Calculated Fermi velocity and density of states near the Fermi level of crystals of space group P3m1 that contain oxygen

This table holds calculated Fermi velocity and density of states near the Fermi level for 7 crystals of space group P3m1 that contain oxygen. The calculations used PBE and were run in GPAW. Relaxation of the structures was done earlier with PBEsol, not with the method used here. The mean atomic mass is not a calculated result. It follows from the formula.

| crystal | mean Fermi velocity (×10⁵ m/s) | mean atomic mass (u) | DOS within 0.2 eV of the Fermi level (states/eV per atom) |
|---|---|---|---|
| ZnHgSO | 1.902 | 78.51 | 0.171 |
| ZnHgSeO | 2.644 | 90.23 | 0.314 |
| GaAgSO | 2.549 | 56.41 | 0.388 |
| InAgSO | 2.898 | 67.69 | 0.393 |
| InAuO2 | 2.687 | 85.95 | 0.404 |
| LiNiSO | 3.063 | 28.42 | 0.530 |
| HfSnSO | 3.470 | 86.31 | 0.693 |

Crystals with a higher density of states near the Fermi level mostly have a higher Fermi velocity as well. GaAgSO and ZnHgSeO go against this tendency. GaAgSO has the higher density of states near the Fermi level of the two (0.388 states/eV per atom against 0.314 states/eV per atom). Yet its Fermi velocity is lower: 2.549 ×10⁵ m/s against 2.644 ×10⁵ m/s. The highest Fermi velocity is found for HfSnSO, with 3.470 ×10⁵ m/s. The lowest is found for ZnHgSO, with 1.902 ×10⁵ m/s.

These calculations do not tell us whether each crystal can be made. Some of them exist only on paper.